For 9 films with (001) faces I calculated the ionisation energy, mean nearest-neighbour distance, electron affinity and minimum direct gap with r2SCAN, using VASP 6.6.1. The results are in the table.

```
crystal       crystal structure    film  ionisation energy (eV)  mean nearest-neighbour distance (Å)  electron affinity (eV)  minimum direct gap (eV)
NaBF4(001)                 Cmcm   3.5 Å                   9.618                                1.562                     1.0                      8.9
Ta2ZnO6(001)           P4_2/mnm  18.3 Å                   7.521                                1.932                     4.6                      3.0
AgReO4(001)              I4_1/a   8.7 Å                   7.375                                1.874                     5.2                      2.3
ZnS(001)               P4_2/mnm  15.2 Å                   6.288                                2.277                     3.4                      2.9
AlAs(001)                  Pa-3   3.5 Å                   5.861                                2.390                     3.7                      2.5
YWN3(001)                  C2/c   8.7 Å                   5.703                                1.926                     3.8                      1.9
YN(001)               rock salt   7.4 Å                   3.284                                2.371                     2.5                      0.8
Sc2AlN3(001)             I4/mmm  13.1 Å                   3.119                                2.059                     2.6                      0.5
Cs2Se(001)                 Pnma  21.4 Å                   2.889                                3.545                     0.8                      2.1
```

NaBF4(001) has the largest minimum direct gap in the table, 8.9 eV, and Sc2AlN3(001) has the smallest minimum direct gap, 0.5 eV. Sorting by minimum direct gap roughly sorts by ionisation energy too, since larger minimum direct gaps tend to come with higher ionisation energies. Cs2Se(001) and YN(001) go against this. Cs2Se(001) has the larger minimum direct gap of the two, 2.1 eV compared with 0.8 eV, but its ionisation energy, 2.889 eV, is lower than the 3.284 eV of YN(001). Averaged over the 3 crystals that contain nitrogen, the minimum direct gap is 1.1 eV. For the rest it is 3.6 eV.